For 15 crystals that contain lithium, I calculated the net spin moment per atom, volume per atom, band gap on the k-point mesh and formation energy with PBE+U, using VASP. The values are collected below. Gaps under 0.1 eV are given as zero.

| crystal | structure | net moment per atom (μB) | volume per atom (Å³) | gap on the k-point mesh (eV) | formation energy (eV/atom) |
|---|---|---|---|---|---|
| LiMn3Co4O12 | Im-3 | 0.900 | 9.60 | 0.0 | -1.517 |
| LiCr4Ni3O12 | Im-3 | 0.650 | 9.85 | 0.0 | -1.684 |
| LiV2Cu3F12 | Cmmm | 0.111 | 12.49 | 0.0 | -2.525 |
| Li5MnAg3O6 | Cc | 0.200 | 12.28 | 0.5 | -1.524 |
| Li6VCr2F18 | P-3m1 | 0.185 | 10.93 | 0.9 | -2.999 |
| LiVAsO4 | Cmcm | 0.000 | 11.46 | 1.1 | -2.102 |
| Na11Li3Co2O9 | P3 | 0.240 | 13.46 | 1.2 | -1.527 |
| Li4Mn3CrO8 | P-1 | 0.063 | 9.44 | 1.4 | -2.219 |
| NaLiCo2O3 | P2_12_12_1 | 0.000 | 11.77 | 1.4 | -1.514 |
| Li8VO5F | P6_3 | 0.133 | 9.93 | 2.2 | -2.302 |
| Li2MnF5 | C2/c | 0.000 | 11.09 | 2.4 | -3.019 |
| LiNiAsO4 | Pnma | 0.000 | 10.97 | 3.1 | -1.827 |
| LiFe2PbF9 | C2/c | 0.000 | 13.79 | 3.3 | -2.751 |
| NaLiFeF5 | P-1 | 0.000 | 12.87 | 3.8 | -2.928 |
| LiLaMn2F8 | I422 | 0.000 | 13.43 | 4.4 | -3.436 |

There is a general tendency for the net spin moment per atom to be smaller in crystals whose band gap on the k-point mesh is larger, with some departures. One departure from the trend: Na11Li3Co2O9 has a larger band gap on the k-point mesh than LiV2Cu3F12 (1.2 eV versus 0.0 eV), while its net spin moment per atom is larger (0.240 μB versus 0.111 μB).